### Calculated change in volume per atom and distance to the site's neighbours for a set of point defects in crystals that contain germanium

For 10 point defects in crystals that contain germanium, the change in volume per atom and distance to the site's neighbours were computed with SevenNet-l3i5 in SevenNet. The table shows them.

| crystal | crystal structure | defect | change in volume (%) | mean distance to neighbours (Å) |
|---|---|---|---|---|
| Ge5Sn7 | Cm | 14.3% As | -1.1 | 2.6881 |
| SiGe2 | P3m1 | Al-doped, +4.5% biaxial strain in the (0001) plane, cell of 24 atoms | 0.5 | 2.5354 |
| Ag2GeS3 | Cmc2_1 | In-doped, cell of 36 atoms | 1.3 | 2.4994 |
| Si3Ge | P3m1 | P-doped, cell of 36 atoms | -0.2 | 2.4329 |
| GeSnO4 | Cmmm | P-doped, cell of 24 atoms | 6.5 | 2.2923 |
| Mg2GeSnO6 | R3 | Bi-doped, cell of 40 atoms | 4.4 | 2.2673 |
| Si3Ge2C | Imm2 | 16.7% Ga, +1.6% biaxial strain in the (001) plane | -0.5 | 2.1762 |
| GeC | P3m1 | 5% Sb | 1.7 | 2.1153 |
| SiGe2SnO8 | Cmm2 | 12.5% Ga | 0.4 | 1.9915 |
| Si3Ge2Sn2C3 | R3m | As-doped, cell of 40 atoms | -1.1 | 1.9795 |

For the 3 crystals that contain oxygen, the change in volume per atom averages 3.8 %. The remaining crystals average 0.1 %. Across these crystals, the change in volume per atom says little about the distance to the site's neighbours.